For each of 6 crystals that contain carbon, the table gives the density of states near the Fermi level and mean nearest-neighbour distance as calculated with r2SCAN+D3(BJ)-ATM+SOC in the unnamed plane-wave code.

| crystal | structure | DOS within 0.2 eV of the Fermi level (states/eV per atom) | mean nearest-neighbour distance (Å) |
|---|---|---|---|
| Ti4CN2 | I-4m2 | 0.65 | 2.0684 |
| Zr4CN2 | I-4m2 | 0.60 | 2.2612 |
| V2GaC | P6_3/mmc | 0.56 | 2.1745 |
| Hf4CN2 | I-4m2 | 0.52 | 2.2345 |
| WC | rock salt | 0.51 | 2.1784 |
| Nb4CN2 | I-4m2 | 0.45 | 2.1682 |

The largest mean nearest-neighbour distance belongs to Zr4CN2 and the smallest mean nearest-neighbour distance to Ti4CN2. The data show no evident relation between the density of states near the Fermi level and the mean nearest-neighbour distance. Down one group of the periodic table, the mean nearest-neighbour distance follows no single direction: Ti4CN2 2.0684 Å, Zr4CN2 2.2612 Å, Hf4CN2 2.2345 Å.